Below are the change in volume per atom, substitution energy, maximum gap near the Fermi level and distance to the site's neighbours of 10 point defects in crystals that contain hafnium. We calculated them with PBE+D3(BJ), using the unnamed code.

| crystal | crystal structure | defect | change in volume (%) | substitution energy (eV) | max. gap near the Fermi level (eV) | mean distance to neighbours (Å) |
|---|---|---|---|---|---|---|
| HfSeS | P3m1 | P-doped, +1.5% biaxial strain in the (0001) plane, cell of 27 atoms | -1.41 | 2.466 | 0.497 | 2.55 |
| ZrHfS4 | P2/m | As-doped, +2% biaxial strain in the (100) plane, cell of 24 atoms | -1.32 | 2.746 | 0.433 | 2.69 |
| HfSe2 | CdI2 type | Cl-doped, cell of 27 atoms | -0.65 | -0.607 | 0.380 | 2.68 |
| HfTiCl8 | P2 | V-doped, cell of 40 atoms | -0.47 | 2.365 | 1.222 | 2.34 |
| Hf2SeS3 | P3m1 | Cl-doped, cell of 24 atoms | -0.37 | -0.019 | 0.528 | 2.65 |
| ZrHfSe2S2 | P3m1 | Cl-doped, cell of 24 atoms | -0.26 | 0.026 | 0.281 | 2.66 |
| ZrHfBr8 | P2 | Se-doped, cell of 40 atoms | -0.11 | 2.495 | 1.684 | 2.51 |
| HfS2 | CdI2 type | Zr-doped, cell of 27 atoms | 0.08 | 0.056 | 0.820 | 2.56 |
| Hf3TiSe3S5 | P3m1 | Bi-doped, cell of 48 atoms | 2.47 | 3.441 | 0.292 | 2.74 |
| HfSnSe2S2 | P3m1 | I-doped, cell of 24 atoms | 2.75 | 0.735 | 0.489 | 2.95 |

These crystals show no clear relation between maximum gap near the Fermi level and substitution energy. Of all the crystals here, Bi-doped Hf3TiSe3S5 has the highest substitution energy: 3.441 eV. At the other end sits Cl-doped HfSe2, with -0.607 eV. The defect energies are for neutral defects. Atoms added or removed come from, or go to, the pure elements.